Below, 11 films that contain cadmium with their electron affinity and minimum direct gap, each value calculated at the PBEsol level in VASP.

| crystal | crystal structure | film | electron affinity (eV) | minimum direct gap (eV) |
|---|---|---|---|---|
| MgZnCd2O4(11-20) | P3m1 | 6.8 Å | 4.682 | 0.961 |
| Cd2Pb3Se5(010) | C2/m | 12.0 Å | 3.792 | 0.963 |
| ZnCdHgTe3(010) | Imm2 | 9.0 Å | 3.950 | 1.121 |
| Cd5Te4Se(100) | I-4m2 | 6.8 Å | 3.964 | 1.301 |
| ZnCd2SeS2(010) | Imm2 | 12.1 Å | 4.295 | 1.428 |
| ZnCd3Se2S2(11-20) | R3m | 8.2 Å | 4.248 | 1.629 |
| MgCdSe2(11-20) | R3m | 8.5 Å | 4.071 | 1.964 |
| Mg2CdO3(110) | I4/mmm | 8.9 Å | 3.214 | 2.141 |
| ZnCd3Se4(11-20) | P3m1 | 4.2 Å | 3.684 | 2.269 |
| CdBiS2Br(010) | C2/m | 4.0 Å | 3.993 | 2.324 |
| ZnCdF4(010) | Cmmm | 14.0 Å | 5.469 | 2.630 |

In this set, electron affinity does not follow minimum direct gap in any clear way. Electron affinity ranges from 3.214 eV for Mg2CdO3(110) to 5.469 eV for ZnCdF4(010). 6 of the crystals contain zinc. Their mean electron affinity is 4.388 eV, compared with 3.807 eV for the rest.